## Minimum optical phonon frequency and elastic constant C12 across crystals of four elements

For 14 crystals of four elements I calculated the minimum optical phonon frequency and elastic constant C12 with rigid-ion Morse, using LAMMPS, and collected the results below.

| crystal | structure | min. optical phonon at Γ (cm⁻¹) | C12 (GPa) |
|---|---|---|---|
| BaZrAl2O6 | P4/mmm | -144.4 | 232.13 |
| CaZrAl2O6 | P4/mmm | -133.0 | 192.83 |
| Ba7CaZr8O24 | Pm-3m | -47.6 | 82.44 |
| BaCaSn2O6 | P4mm | 15.8 | 87.32 |
| CaLi2SiO4 | P3_121 | 55.8 | 72.28 |
| Ba3Zr2SnO9 | P4/mmm | 79.8 | 86.67 |
| Ba2ZrTiO6 | P4/mmm | 105.3 | 96.77 |
| Ba2ZrSnO6 | Fm-3m | 112.0 | 94.43 |
| Ba2TiSiO6 | Fm-3m | 123.5 | 185.95 |
| Ba2TiSnO6 | Fm-3m | 125.4 | 117.86 |
| Mg4ZrSnO8 | F-43m | 139.2 | 143.73 |
| Mg2SiSnO6 | R3 | 186.0 | 140.40 |
| Mg2TiSiO6 | R3 | 200.6 | 148.12 |
| MgAl4CoO8 | F-43m | 211.7 | 179.42 |

Minimum optical phonon frequency and elastic constant C12 show no clear connection in this set of crystals. Mean elastic constant C12: 201.46 GPa for the 3 crystals that contain aluminium, 114.18 GPa for all others. BaZrAl2O6 has the highest elastic constant C12 in the table at 232.13 GPa, and CaLi2SiO4 the lowest at 72.28 GPa. Reading the table: any negative frequency is really an imaginary frequency, and it tells us the structure isn't stable in this arrangement.